For 9 films with (110) faces I computed the minimum direct gap and electron affinity using PBE+D4 as implemented in CP2K. The values are collected below.

| crystal | crystal structure | film | minimum direct gap (eV) | electron affinity (eV) |
|---|---|---|---|---|
| In5P3N2(110) | – | 10 Å, N at the surface | 0.223 | 4.588 |
| In5Sb2P3(110) | – | 10 Å, Sb at the surface | 0.342 | 3.922 |
| SrCaSbI(110) | P4/mmm | 9.9 Å | 0.477 | 3.056 |
| CdSe(110) | zinc blende | 10.9 Å | 1.264 | 4.434 |
| SrH2(110) | fluorite | 10.4 Å | 1.388 | 1.773 |
| RbH(110) | rock salt | 8.4 Å | 2.633 | 0.778 |
| LiH(110) | rock salt | 7.0 Å | 3.069 | 1.098 |
| KCl(110) | CsCl type | 10.9 Å | 4.228 | 1.215 |
| CaSO4(110) | F-43m | 6.0 Å | 5.011 | 2.407 |

I see the minimum direct gap and the electron affinity moving in opposite directions in most cases: a crystal with a larger minimum direct gap usually has a smaller electron affinity. CaSO4(110) does not fit this: its minimum direct gap is larger than that of RbH(110) (5.011 eV against 2.633 eV), yet its electron affinity is larger (2.407 eV against 0.778 eV). CaSO4(110) has the largest minimum direct gap in the table, 5.011 eV, and In5P3N2(110) the smallest, 0.223 eV.